### Calculated minimum direct gap and mean nearest-neighbour distance of crystals of three elements

Values of minimum direct gap and mean nearest-neighbour distance are given for 16 crystals of three elements. They were obtained from r2SCAN calculations run in GPAW 26.7.0. The mean atomic mass is not a calculated result. It follows from the chemical formula.

| crystal | structure | minimum direct gap (eV) | mean nearest-neighbour distance (Å) | mean atomic mass (u) |
|---|---|---|---|---|
| Rb2HfI6 | Fm-3m | 2.442 | 3.13 | 123 |
| GaIn3Te4 | I422 | 0.360 | 3.01 | 116 |
| NaInTe2 | I4/mcm | 1.172 | 3.00 | 98 |
| YTlS2 | P6_3/mmc | 2.756 | 2.87 | 89 |
| K3AuO | Pm-3m | 0.779 | 2.83 | 66 |
| Cd2SeS | P-6m2 | 0.728 | 2.78 | 84 |
| Ga5InSb6 | P3m1 | 0.155 | 2.66 | 99 |
| SrHF | half-Heusler | 5.110 | 2.52 | 36 |
| Hg2GeSe4 | I-4 | 0.844 | 2.47 | 113 |
| GaAlP2 | P3m1 | 2.051 | 2.37 | 40 |
| CaHF | half-Heusler | 5.573 | 2.35 | 20 |
| Na3GaF6 | Fm-3m | 6.405 | 2.11 | 25 |
| Cs2SiF6 | Fm-3m | 8.115 | 2.04 | 45 |
| Li4PH | I4_1/a | 2.034 | 2.01 | 10 |
| YVO4 | I4_1/amd | 3.334 | 1.81 | 34 |
| SiGeO4 | I-4 | 5.567 | 1.65 | 27 |

The mean nearest-neighbour distance ranges from 1.65 Å for SiGeO4 to 3.13 Å for Rb2HfI6. Crystals with a higher mean atomic mass tend to have a larger mean nearest-neighbour distance. Counter to this, Hg2GeSe4 combines a higher mean atomic mass than K3AuO (113 u against 66 u) with a smaller mean nearest-neighbour distance (2.47 Å against 2.83 Å).